Crystals that contain bismuth and their calculated elastic constant C11, volume per atom and longitudinal speed of sound

This table covers 16 crystals that contain bismuth. For each crystal it gives the elastic constant C11, volume per atom and longitudinal speed of sound. The values come from calculations with PBE, run in GPAW.

```
crystal                C11 (GPa)  volume per atom (Å³)  longitudinal speed of sound (km/s)
K3Bi (P6_3/mmc)             21.2                 46.01                                2.54
LaBi (rock salt)           116.6                 36.94                                3.26
BaAgBi (P6_3/mmc)           79.5                 34.27                                2.92
BaAuBi (P6_3/mmc)           88.2                 33.92                                2.75
YBi (rock salt)            130.5                 31.66                                3.49
CaMg2Bi2 (P-3m1)            67.9                 30.68                                3.45
NaBi (P4/mmm)               72.2                 29.05                                2.72
Mg3Bi2 (P-3m1)              60.1                 28.52                                3.11
Al2BiAs (P-4m2)             93.8                 28.03                                4.19
ScBi (rock salt)           133.4                 27.36                                3.61
YPdBi (half-Heusler)       125.0                 25.30                                3.81
LiMgBi (half-Heusler)       44.7                 23.56                                3.07
NiPdBi2 (P-3m1)            122.5                 21.51                                3.40
Li3Bi (P6_3/mmc)            64.8                 21.28                                3.45
LaTiBiO6 (P312)            211.3                 14.67                                5.40
K2NbBiO6 (Fm-3m)           304.8                 13.93                                6.74
```

The longitudinal speed of sound ranges from 2.54 km/s for K3Bi to 6.74 km/s for K2NbBiO6. As a rule, a higher longitudinal speed of sound goes with a higher elastic constant C11 in this table.

Li3Bi and BaAuBi form an exception. Li3Bi has the higher longitudinal speed of sound of the two, with 3.45 km/s against 2.75 km/s. Its elastic constant C11, however, is lower, with 64.8 GPa against 88.2 GPa. In the series ScBi 3.61 km/s, YBi 3.49 km/s, LaBi 3.26 km/s, one element is replaced by the next one down its group. The longitudinal speed of sound decreases with each step.